**Calculated distance to the site's neighbours and change in volume per atom of point defects in crystals that contain yttrium**

Calculated with PET-OMAD-S in UPET 0.3.1, the distance to the site's neighbours and change in volume per atom of 13 point defects in crystals that contain yttrium are collected in the table below.

```
crystal    crystal structure                                                                 defect  mean distance to neighbours (Å)  change in volume (%)
YSi3                  I4/mmm                                                               12.5% Hf                            2.881                 −1.56
YSe                rock salt                                                                  25% P                            2.830                 −1.51
Y2CoAgBi2                R3m                                             Hf-doped, cell of 24 atoms                            2.346                 −1.00
YZnPt                   I4mm                                                               11.1% Cu                            3.098                 −0.44
Y3Sc2InN6               P2/m                                             Mg-doped, cell of 24 atoms                            2.394                  0.28
YRu3B2                  Cmmm  Sr-doped, −1.6% biaxial strain in the (10-10) plane, cell of 36 atoms                            3.119                  0.55
YSc4N5                  R-3m                                                                6.67% C                            2.268                  0.82
YSb                rock salt                                             Sr-doped, cell of 32 atoms                            3.152                  1.39
Y4As2S3                P-6m2                                             Sr-doped, cell of 27 atoms                            2.801                  1.61
YS                 rock salt                                                               12.5% Se                            2.818                  1.64
YCuAsP                P4/nmm                                                               12.5% Pb                            2.937                  1.89
YScAlN3                 P3m1                                                               8.33% Se                            2.505                  6.09
LuYN2                  P-3m1                                                                16.7% S                            2.731                  7.07
```

In this table, the distance to the site's neighbours and the change in volume per atom show no clear relation. On average, the change in volume per atom is 3.56 % for the 4 crystals that contain nitrogen and 0.29 % for the rest.